### Table of effective hole mass, mean nearest-neighbour distance and effective electron mass for crystals that contain zinc

For 19 crystals that contain zinc the effective hole mass, mean nearest-neighbour distance and effective electron mass were computed with r2SCAN, using VASP 6.6.1, and the results are listed below.

```
crystal             hole mass (mₑ)  mean nearest-neighbour distance (Å)  electron mass (mₑ)
ZnCd2Hg3Te6 (P1)              0.11                               2.7614                0.04
Zn2Cd3Te5 (R3m)               0.24                               2.7343                0.10
Zn5HgTe6 (Cm)                 0.20                               2.6573                0.09
ZnIn2TeSe3 (Cm)               0.29                               2.5404                0.14
Zn3CdTeSe3 (R3m)              0.28                               2.5188                0.12
Zn3Cd2Se4S (R3m)              0.37                               2.4538                0.12
Zn4Sn4Sb2AsP5 (P1)            0.12                               2.4525                0.06
MgZnCd2S4 (P3m1)              0.53                               2.4401                0.20
ZnHg3S4 (P6_3mc)              0.16                               2.4235                0.05
ZnHgS2 (P6_3mc)               0.28                               2.3880                0.10
Zn3CdSeS3 (P3m1)              0.42                               2.3631                0.17
ZnSiAsP (P-4)                 0.27                               2.3244                0.41
K6ZnCdH10 (I-42m)             2.18                               2.1692                0.61
MgZnCdO3 (P2_1/m)             0.94                               2.1356                0.23
ZnCdO2 (P3m1)                 0.29                               2.0212                0.10
ZnCdSnO3 (Pmm2)               1.03                               2.0202                0.40
Zn3CdO4 (P-4m2)               0.38                               2.0074                0.13
HfZn4SnO8 (P2/m)              1.12                               1.9596                0.28
Zn2PHO5 (P-1)                 3.06                               1.5099                0.42
```

- At the top end of the effective hole mass column sits Zn2PHO5 with 3.06 mₑ. At the bottom end sits ZnCd2Hg3Te6 with 0.11 mₑ.
- If you compare effective electron masses and effective hole masses, the crystals with the larger effective electron masses mostly also have the larger effective hole masses.
- An example that does not fit is ZnSiAsP against Zn3CdO4: 0.41 mₑ against 0.13 mₑ in effective electron mass, but 0.27 mₑ against 0.38 mₑ in effective hole mass, so the effective hole mass of ZnSiAsP is smaller.
- Averaged over the 6 entries that contain oxygen, the effective hole mass is 1.14 mₑ, compared with 0.42 mₑ for the remaining ones.